### Computed maximum zone-centre phonon frequency without LO shift and formation energy for a set of crystals that contain ruthenium

Using UPET at the PET-OMat-S level, the maximum zone-centre phonon frequency without LO shift and formation energy were computed for 13 crystals that contain ruthenium, and the table below reports them.

| crystal | structure | max. phonon at Γ, no LO shift (cm⁻¹) | formation energy (eV/atom) |
|---|---|---|---|
| TiNbRuN3 | P3m1 | 582.0 | -0.7113 |
| CoNiRu2Si8 | Cm | 397.4 | -0.4037 |
| Ti4Al3Ru | Im-3m | 364.9 | -0.3790 |
| Ru2W3Si10 | C2/m | 424.9 | -0.3021 |
| Al5Ru | R-3c | 391.1 | -0.2774 |
| Ru3Te5Se | Cm | 236.0 | -0.2255 |
| AlGaCu2Rh2Ru2 | P4mm | 303.2 | -0.1885 |
| TiTaRu2 | P2/m | 261.7 | -0.1612 |
| NiRuGe2 | P4/mmm | 247.2 | -0.1087 |
| TaCoAgRu | Pmmm | 243.0 | 0.0662 |
| Co2Ni2Ru | R-3m | 279.2 | 0.1149 |
| CoRu2Mo | P-6m2 | 233.2 | 0.1236 |
| Cu8Ru | I4/mmm | 221.8 | 0.1276 |

- The two properties tend to move in opposite directions: where the formation energy is higher, the maximum zone-centre phonon frequency without LO shift is usually lower.
- The comparison between Co2Ni2Ru and Ru3Te5Se departs from this pattern, since Co2Ni2Ru has the higher formation energy, 0.1149 eV/atom against -0.2255 eV/atom, while its maximum zone-centre phonon frequency without LO shift is higher, 279.2 cm⁻¹ against 236.0 cm⁻¹.
- Averaged over the 3 crystals that contain titanium, the formation energy is -0.4172 eV/atom. For the rest of the table the mean is -0.1074 eV/atom.